The table below lists the calculated maximum gap near the Fermi level, distance to the site's neighbours and change in volume per atom of 12 point defects in crystals that contain germanium. All values were obtained with r2SCAN+rVV10 in the unnamed plane-wave code.

```
crystal     crystal structure                      defect  max. gap near the Fermi level (eV)  mean distance to neighbours (Å)  change in volume (%)
Ge2As2Te5               P-3m1                    12.5% Sn                               0.284                           3.0389                   1.5
GeSb2Te4                  R3m                    14.3% Mg                               0.297                           2.8508                   0.2
Ge                   P4_32_12  Zn-doped, cell of 48 atoms                               0.346                           2.4943                   0.1
Si2Ge3Sn                   Cm  Ga-doped, cell of 36 atoms                               0.444                           2.4620                   0.2
ZnAg2GeTe4                I-4  Si-doped, cell of 32 atoms                               0.535                           2.5380                  -0.5
Sc2Ge2Te5               P-3m1  Sn-doped, cell of 36 atoms                               0.808                           3.0854                   0.6
GeBi2Te4                 R-3m  Zn-doped, cell of 28 atoms                               0.956                           3.2982                  -1.8
PdGeS3                   C2/m                    16.7% Pt                               1.326                           2.3275                   0.2
GeSn3O8                  C2/m  Sb-doped, cell of 48 atoms                               1.536                           2.0074                   0.9
BaGeB2O6                  R-3   P-doped, cell of 40 atoms                               1.885                           1.8842                   3.7
Si2Ge3SnN8                 Pm   O-doped, cell of 28 atoms                               1.896                           1.9142                   1.7
Ga4GeO8                  C2/m   S-doped, cell of 39 atoms                               2.864                           2.2893                   1.4
```

Where the maximum gap near the Fermi level is larger, the distance to the site's neighbours is generally smaller. One departure from the rule concerns Zn-doped GeBi2Te4 and Zn-doped Ge. Although Zn-doped GeBi2Te4 has the larger maximum gap near the Fermi level (0.956 eV, compared with 0.346 eV), its distance to the site's neighbours of 3.2982 Å is larger than the 2.4943 Å of Zn-doped Ge. Averaged over the 5 crystals that contain tellurium, the distance to the site's neighbours is 2.9623 Å. For the remainder, the average is 2.1970 Å.